### Table of surface energy and mean nearest-neighbour distance for films that contain cobalt

This file holds surface energy and mean nearest-neighbour distance for 15 films that contain cobalt. The values come from MACE-MPA-0 calculations run in MACE.

| crystal | crystal structure | film | surface energy (J/m²) | mean nearest-neighbour distance (Å) |
|---|---|---|---|---|
| Mn2CoGe(110) | F-43m | 4.0 Å | 1.566 | 2.487 |
| CoCuPt(11-20) | P3m1 | 5.3 Å | 1.789 | 2.449 |
| CoCu2(110) | I4/mmm | 5.2 Å | 1.683 | 2.471 |
| Co2Cu3(001) | Immm | 6.3 Å | 2.845 | 2.484 |
| Al2CoNi(001) | Cmcm | 8.2 Å | 1.751 | 2.440 |
| AlCo(110) | CsCl type | 12.0 Å | 2.104 | 2.440 |
| Al6Co2RhRu3(100) | P2/m | 12.4 Å | 2.356 | 2.522 |
| CoW2B2(100) | Immm | 6.3 Å | 3.936 | 2.051 |
| FeCo2Ni4(11-20) | R-3m | 4.9 Å | 2.479 | 2.411 |
| CoNiPtRu(110) | P4mm | 7.4 Å | 2.304 | 2.516 |
| V3Co2RuSi3(100) | Imm2 | 5.8 Å | 1.556 | 2.294 |
| CoCu5(001) | P2/m | 18.5 Å | 1.263 | 2.522 |
| InFeCo2(110) | Heusler | 8.3 Å | 1.535 | 2.490 |
| Co6Pd(100) | C2/m | 12.6 Å | 2.222 | 2.444 |
| CoRh(100) | C2/m | 4.2 Å | 1.882 | 2.508 |

CoCu2(110) and Co2Cu3(001) have nearly the same mean nearest-neighbour distance (2.471 Å and 2.484 Å). Their surface energy differs clearly: 1.683 J/m² against 2.845 J/m². Knowing the mean nearest-neighbour distance of a crystal here does not help predict its surface energy.